11 crystals of two elements were calculated with PBE+D3 in VASP. The table gives their minimum direct gaps. Structures were relaxed beforehand with PBE+D3(BJ). The mean atomic mass is derived from the composition alone, not from the calculations.

```json
[
  {"crystal": "InTe", "structure": "R3m", "mean atomic mass (u)": 121, "minimum direct gap (eV)": 0.23},
  {"crystal": "Bi2Te3", "structure": "R-3m", "mean atomic mass (u)": 160, "minimum direct gap (eV)": 0.24},
  {"crystal": "InSe", "structure": "R3m", "mean atomic mass (u)": 97, "minimum direct gap (eV)": 0.31},
  {"crystal": "InSe", "structure": "P6_3/mmc", "mean atomic mass (u)": 97, "minimum direct gap (eV)": 0.32},
  {"crystal": "Tl2O", "structure": "R-3m", "mean atomic mass (u)": 142, "minimum direct gap (eV)": 0.43},
  {"crystal": "GaSe", "structure": "P-6m2", "mean atomic mass (u)": 74, "minimum direct gap (eV)": 0.76},
  {"crystal": "GaSe", "structure": "P6_3mc", "mean atomic mass (u)": 74, "minimum direct gap (eV)": 0.79},
  {"crystal": "Sb2Se3", "structure": "Pnma", "mean atomic mass (u)": 96, "minimum direct gap (eV)": 0.82},
  {"crystal": "GeO2", "structure": "rutile", "mean atomic mass (u)": 35, "minimum direct gap (eV)": 1.38},
  {"crystal": "GeO2", "structure": "I4/m", "mean atomic mass (u)": 35, "minimum direct gap (eV)": 2.72},
  {"crystal": "GeO2", "structure": "P-3m1", "mean atomic mass (u)": 35, "minimum direct gap (eV)": 3.14}
]
```

GeO2 (P-3m1) has the largest minimum direct gap in the table, 3.14 eV, and InTe the smallest, 0.23 eV. Where the mean atomic mass is higher, the minimum direct gap is usually smaller. Counterexample: Tl2O, mean atomic mass 142 u, minimum direct gap 0.43 eV, against InSe (R3m), mean atomic mass 97 u, minimum direct gap 0.31 eV. The mean atomic mass is higher for Tl2O, the minimum direct gap larger. Mean minimum direct gap: 2.41 eV for the 3 entries that contain germanium, 0.49 eV for the rest.